For 12 films with (100) faces that contain platinum the table gives density of states near the Fermi level and surface energy. The numbers were calculated with PBEsol, run in Quantum ESPRESSO 7.5.

| crystal | crystal structure | film | DOS within 0.2 eV of the Fermi level (states/eV per atom) | surface energy (J/m²) |
|---|---|---|---|---|
| Pt2Si(100) | I4/mmm | 9.8 Å | 0.4 | 1.8 |
| CoNiPt(100) | P4/nmm | 5.3 Å | 1.4 | 2.1 |
| Co2NiPt3(100) | C2/m | 13.1 Å | 1.2 | 2.1 |
| Cu2Pt(100) | I4/mmm | 6.9 Å | 0.5 | 2.1 |
| PtGe(100) | Pnma | 11.5 Å | 0.3 | 1.5 |
| Al4Ni3Pt(100) | Cmmm | 11.6 Å | 0.5 | 2.3 |
| Co2PtIr(100) | I-4m2 | 5.5 Å | 1.7 | 2.8 |
| NiPtSi2(100) | Pmn2_1 | 5.3 Å | 0.5 | 1.8 |
| Ni5Pt(100) | C2/m | 18.4 Å | 1.7 | 2.5 |
| PdPtSiGe(100) | Pmn2_1 | 7.2 Å | 0.4 | 1.5 |
| PdPtSi2(100) | Pmn2_1 | 3.5 Å | 0.6 | 1.4 |
| AlCoPt(100) | I4mm | 4.1 Å | 1.0 | 2.2 |

- For the 4 crystals that contain cobalt, the mean density of states near the Fermi level comes to 1.3 states/eV per atom. The others average 0.6 states/eV per atom.
- A higher surface energy usually comes with a higher density of states near the Fermi level here, with some exceptions.
- The trend fails for Pt2Si(100) and PdPtSi2(100). Pt2Si(100) leads in surface energy, 1.8 J/m² to 1.4 J/m², and yet its density of states near the Fermi level of 0.4 states/eV per atom is lower than the 0.6 states/eV per atom of PdPtSi2(100).